### Computed maximum shift of a host atom, defect formation energy and gap between filled and empty levels for a set of point defects in crystals that contain oxygen

What follows is a table of 6 point defects in crystals that contain oxygen together with their maximum shift of a host atom, defect formation energy and gap between filled and empty levels, each value calculated with PBEsol in VASP.

| crystal | crystal structure | defect | max. shift of a host atom (Å) | defect formation energy (eV) | gap between filled and empty levels (eV) |
|---|---|---|---|---|---|
| NaMgBO3 | C2/c | Na vacancy, cell of 35 atoms | 0.11 | 3.518 | 0.00 |
| Ca3SnO | Pm-3m | O vacancy, cell of 34 atoms | 0.07 | 6.774 | 0.00 |
| LaYAl2O6 | R32 | O vacancy (6-fold site), cell of 39 atoms | 0.25 | 6.337 | 1.63 |
| MgZnCdO3 | Cm | H interstitial, +1% biaxial strain in the (11-20) plane, cell of 25 atoms | 0.22 | 1.123 | 0.00 |
| SiGe2SnO8 | Cmmm | Li interstitial, cell of 25 atoms | 0.17 | 0.200 | 0.00 |
| Ba2ZrTiO6 | P4mm | O interstitial, cell of 31 atoms | 0.61 | 1.235 | 2.48 |

For most pairs of crystals in the table, the one whose maximum shift of a host atom is larger also has the larger gap between filled and empty levels. Looking at the maximum shift of a host atom column, the O interstitial in Ba2ZrTiO6 stands at the top with 0.61 Å, whereas the O vacancy in Ca3SnO, at 0.07 Å, has the smallest maximum shift of a host atom of the table.